# Results for crystals that contain lead: longitudinal speed of sound and shear modulus

Using the chgnet package and CHGNet 0.3.0, we obtained the longitudinal speed of sound and shear modulus of 18 crystals that contain lead, listed in the table that follows.

```json
[
  {"crystal": "Sr3PbO", "structure": "Pm-3m", "longitudinal speed of sound (km/s)": 3.6, "shear modulus (GPa)": 16.3},
  {"crystal": "TiRu2PbO6", "structure": "R3", "longitudinal speed of sound (km/s)": 4.8, "shear modulus (GPa)": 23.0},
  {"crystal": "HfPbO3", "structure": "cubic perovskite", "longitudinal speed of sound (km/s)": 5.0, "shear modulus (GPa)": 60.0},
  {"crystal": "PbZrO3", "structure": "cubic perovskite", "longitudinal speed of sound (km/s)": 5.5, "shear modulus (GPa)": 41.2},
  {"crystal": "Ba3PbO", "structure": "Pm-3m", "longitudinal speed of sound (km/s)": 2.7, "shear modulus (GPa)": 8.9},
  {"crystal": "WSn3Pb3O12", "structure": "R3", "longitudinal speed of sound (km/s)": 4.2, "shear modulus (GPa)": 39.4},
  {"crystal": "Pb4TeSe3", "structure": "Pm-3m", "longitudinal speed of sound (km/s)": 2.3, "shear modulus (GPa)": 3.3},
  {"crystal": "Pb3Te2Se", "structure": "P-3m1", "longitudinal speed of sound (km/s)": 2.1, "shear modulus (GPa)": 3.1},
  {"crystal": "Sr2MnPbO6", "structure": "P-3m1", "longitudinal speed of sound (km/s)": 3.5, "shear modulus (GPa)": 12.9},
  {"crystal": "LaPb3", "structure": "Cu3Au type", "longitudinal speed of sound (km/s)": 2.4, "shear modulus (GPa)": 10.9},
  {"crystal": "PbSe", "structure": "rock salt", "longitudinal speed of sound (km/s)": 2.2, "shear modulus (GPa)": 4.2},
  {"crystal": "VPbNO2", "structure": "P4/mmm", "longitudinal speed of sound (km/s)": 5.5, "shear modulus (GPa)": 71.0},
  {"crystal": "Ca3PbO", "structure": "Pm-3m", "longitudinal speed of sound (km/s)": 4.3, "shear modulus (GPa)": 19.0},
  {"crystal": "LiPb", "structure": "CsCl type", "longitudinal speed of sound (km/s)": 2.2, "shear modulus (GPa)": 4.2},
  {"crystal": "SrMgMoPbO6", "structure": "I-4", "longitudinal speed of sound (km/s)": 4.9, "shear modulus (GPa)": 35.4},
  {"crystal": "Pt3Pb", "structure": "Cu3Au type", "longitudinal speed of sound (km/s)": 3.3, "shear modulus (GPa)": 21.1},
  {"crystal": "PbSbNO2", "structure": "P4/mmm", "longitudinal speed of sound (km/s)": 5.2, "shear modulus (GPa)": 59.9},
  {"crystal": "Ti3WPb3O12", "structure": "R3", "longitudinal speed of sound (km/s)": 2.9, "shear modulus (GPa)": 7.1}
]
```

As a rule, though not a strict one, the shear modulus increases along with the longitudinal speed of sound. Compare Sr3PbO and Pt3Pb. Sr3PbO has the higher longitudinal speed of sound, 3.6 km/s against 3.3 km/s, yet the shear modulus of Sr3PbO, at 16.3 GPa, is lower than the 21.1 GPa of Pt3Pb. A second exception is TiRu2PbO6, which has a higher longitudinal speed of sound than WSn3Pb3O12 (4.8 km/s against 4.2 km/s), yet its shear modulus is lower than that of WSn3Pb3O12 (23.0 GPa against 39.4 GPa).